Calculated net spin moment per atom and density of states near the Fermi level for films with (111) faces

For 11 films with (111) faces, the net spin moment per atom and density of states near the Fermi level were calculated with revPBE, using FLEUR, and the results are collected in the following table. All structures were first relaxed with PBEsol, and the calculations were then performed on them.

| crystal | crystal structure | film | net moment per atom (μB) | DOS within 0.2 eV of the Fermi level (states/eV per atom) |
|---|---|---|---|---|
| VPt3(111) | Cu3Au type | 6.7 Å | 0.242 | 1.2 |
| CoRu(111) | – | 8 Å, Ru at the surface | 0.612 | 1.5 |
| CoAg(111) | – | 8 Å, Ag at the surface | 0.814 | 0.4 |
| Fe2Ni3Pt3(111) | – | 8 Å, Pt at the surface | 1.072 | 0.8 |
| MnPt3(111) | Cu3Au type | 4.5 Å | 1.163 | 1.1 |
| FeNi3(111) | – | 8 Å, Ni at the surface | 1.186 | 0.8 |
| Co(111) | – | 8 Å, Co at the surface | 1.663 | 0.7 |
| Fe3Ge(111) | Cu3Au type | 8.3 Å | 1.668 | 0.6 |
| Fe3Ni(111) | Cu3Au type | 6.1 Å | 2.124 | 1.1 |
| Fe(111) | bcc | 8.1 Å | 2.370 | 1.2 |
| Pr(111) | fcc | 5.2 Å | 2.633 | 6.1 |

Of the crystals listed, Pr(111) has the highest density of states near the Fermi level, 6.1 states/eV per atom, and CoAg(111) the lowest, 0.4 states/eV per atom. The density of states near the Fermi level does not follow the net spin moment per atom in any evident way here.